For this exercise I calculated the minimum direct gaps of 17 crystals of two elements with PBEsol, running GPAW, and collected the results in the table below. For the structures themselves I relied on a prior relaxation with r2SCAN. The formula alone fixes the mean atomic mass, so this column does not depend on the calculations.

```
crystal     structure  mean atomic mass (u)  minimum direct gap (eV)
BaC2           I4/mmm                  53.8                     2.23
SiO2           rutile                  20.0                     5.26
WSe3           P4/ncc                 105.2                     0.68
K2Te     antifluorite                  68.6                     1.93
AlSb         wurtzite                  74.4                     0.96
Na2Te    antifluorite                  57.9                     2.03
ZnTe      zinc blende                  96.5                     1.18
MgO         rock salt                  20.2                     4.70
MgS         NiAs type                  28.2                     3.42
Ga2O3            Pbcn                  37.5                     2.55
TiO2           P6_222                  26.6                     3.34
GeC5             P3m1                  22.1                     2.66
GeS2            I-42d                  45.6                     2.70
BeO          P4_2/mnm                  12.5                     7.21
Si5Sn           I-4m2                  43.2                     0.28
SiC             P-6m2                  20.0                     2.86
BeO          wurtzite                  12.5                     7.50
```

- No crystal in the table has a minimum direct gap above that of BeO (wurtzite) (7.50 eV) or below that of Si5Sn (0.28 eV).
- A larger minimum direct gap tends to come with a lower mean atomic mass here, although the pattern is not strict.
- Not every pair fits. The mean atomic mass of K2Te is higher than that of Si5Sn (68.6 u against 43.2 u), although the minimum direct gap of K2Te is larger (1.93 eV against 0.28 eV).